Calculations with PET-OMAD-S in UPET 0.3.1 were carried out for 11 crystals that contain beryllium. The table gives the resulting Young's modulus and density.

| crystal | structure | Young's modulus (GPa) | density (g/cm³) |
|---|---|---|---|
| ZnBe2Cu3 | P-3m1 | 142.7 | 7.21 |
| Be3CdTe2Se2 | Pm | 75.3 | 5.18 |
| BeH2 | P3_121 | 56.8 | 0.83 |
| ZnBeTe2 | P-4m2 | 78.5 | 5.48 |
| MgBe3 | P-6m2 | 146.3 | 1.85 |
| BeHg3Te4 | P-43m | 41.7 | 7.52 |
| MgBe9Ga2 | P-62m | 70.7 | 3.08 |
| Zn3Be2Te3Se2 | R3m | 73.6 | 5.35 |
| MgBeSe4 | P2_1/c | 102.6 | 5.03 |
| ZnBe2Cd4HgSe8 | Cm | 52.3 | 5.83 |
| Zn2BeCu3 | P-3m1 | 95.5 | 7.96 |

The highest Young's modulus in the table belongs to MgBe3 (146.3 GPa), the lowest to BeHg3Te4 (41.7 GPa). For the crystals listed, the Young's modulus gives no reliable indication of the density.